Using UPET with PET-OMat-S, we computed the volume per atom and density for a set of 9 crystals of space group I-43m, listed in the table that follows. The mean atomic mass listed for each crystal is fixed by its formula and is not an outcome of the calculations.

| crystal | volume per atom (Å³) | mean atomic mass (u) | density (g/cm³) |
|---|---|---|---|
| Tl3AsSe4 | 32.4 | 125.49 | 6.42 |
| Zn8Au5 | 16.1 | 115.99 | 11.94 |
| GaIn3P4 | 20.4 | 67.26 | 5.46 |
| Zn8Co5 | 12.8 | 62.90 | 8.17 |
| Na3NbSe4 | 26.7 | 59.72 | 3.72 |
| Co | 11.0 | 58.93 | 8.88 |
| Mn | 11.2 | 54.94 | 8.18 |
| Cr | 11.8 | 52.00 | 7.29 |
| Na3PSe4 | 25.1 | 51.98 | 3.43 |

The volume per atom spans from 11.0 Å³ for Co up to 32.4 Å³ for Tl3AsSe4. On the whole, the volume per atom and the density run against each other: where the volume per atom is larger, the density tends to be lower. An exception to this trend shows up with Tl3AsSe4 and Na3PSe4. Although Tl3AsSe4 has the larger volume per atom of the two (32.4 Å³ against 25.1 Å³), its density is higher, at 6.42 g/cm³ against 3.43 g/cm³. Tl3AsSe4 is the denser of the two even though it has the larger volume per atom. The reason is that its atoms are heavier on average, at 125.49 u against 51.98 u for Na3PSe4. For the 3 entries that contain selenium, the mean volume per atom comes to 28.1 Å³, while the remaining crystals average 13.9 Å³.